### Computed bulk modulus and minimum optical phonon frequency of crystals of space group C2/m

For 12 crystals of space group C2/m we calculated the bulk modulus and minimum optical phonon frequency with MACE-MPA-0 in MACE, and the table collects the results. Keep in mind that the mean atomic mass comes from the formula, not from the calculations.

```
crystal     bulk modulus (GPa)  min. optical phonon at Γ (cm⁻¹)  mean atomic mass (u)
Mg4SiGeO8                145.9                              154                  23.3
Mg4ZrSiO8                142.7                              108                  24.6
YSc4N5                   179.2                              167                  33.9
ScInCu2O4                118.4                               81                  43.9
TiTa2Nb2N5               278.9                               74                  66.6
CrW3Mo2N6                404.5                              112                  73.3
BaMg2Hg3O6                68.1                               34                  73.6
ZrTa5N6                  286.0                              −81                  90.0
Hf5InN6                  249.7                               55                  90.9
TiPtSn2Se8                28.1                              −60                  92.7
CoNi2Pt                  217.0                              108                  92.8
TaAsP                    169.7                              100                  95.6
```

Knowing the bulk modulus of a crystal here doesn't let you guess its minimum optical phonon frequency. There is no clear pattern between them. If we split the table, the 5 crystals that contain nitrogen average 279.7 GPa in bulk modulus, and the others average 127.1 GPa. The bulk modulus is highest for CrW3Mo2N6 (404.5 GPa) and lowest for TiPtSn2Se8 (28.1 GPa).

Look at the signs first. Imaginary phonon frequencies get printed as negative numbers, so a minus sign in this table means the crystal isn't stable in this arrangement.